## Calculated mean nearest-neighbour distance and surface energy of films with (001) faces that contain oxygen

Listed are 13 films with (001) faces that contain oxygen with their mean nearest-neighbour distance and surface energy, all computed at the PET-OMat-S+D3(BJ) level in UPET 0.3.1.

| crystal | crystal structure | film | mean nearest-neighbour distance (Å) | surface energy (J/m²) |
|---|---|---|---|---|
| Zn2CuAs2O8(001) | P-1 | 6.3 Å | 1.772 | 0.4 |
| Ag4WO4(001) | I4/mmm | 9.7 Å | 2.112 | 0.6 |
| Ag2CO3(001) | P2_1/m | 14.8 Å | 1.583 | 0.6 |
| TiO2(001) | Pbcn | 4.9 Å | 1.816 | 1.2 |
| SrZnO2(001) | Pnma | 16.9 Å | 2.094 | 1.3 |
| MgO(001) | rock salt | 10.5 Å | 2.104 | 1.4 |
| GaBiO3(001) | Pcca | 9.9 Å | 1.910 | 1.4 |
| MgTi2O5(001) | Cmcm | 15.2 Å | 1.864 | 1.4 |
| HfSnO4(001) | P2_1/m | 13.6 Å | 2.070 | 1.5 |
| Si3GeO8(001) | Immm | 9.1 Å | 1.759 | 1.5 |
| TaNO(001) | P2_1/c | 7.6 Å | 1.960 | 2.2 |
| ZrHfO4(001) | P2_1 | 5.3 Å | 1.986 | 2.4 |
| HfVO4(001) | P2_1 | 5.0 Å | 1.947 | 2.7 |

Across these crystals, surface energy and mean nearest-neighbour distance vary without a clear connection. The surface energy is highest for HfVO4(001) and lowest for Zn2CuAs2O8(001), at 2.7 J/m² and 0.4 J/m².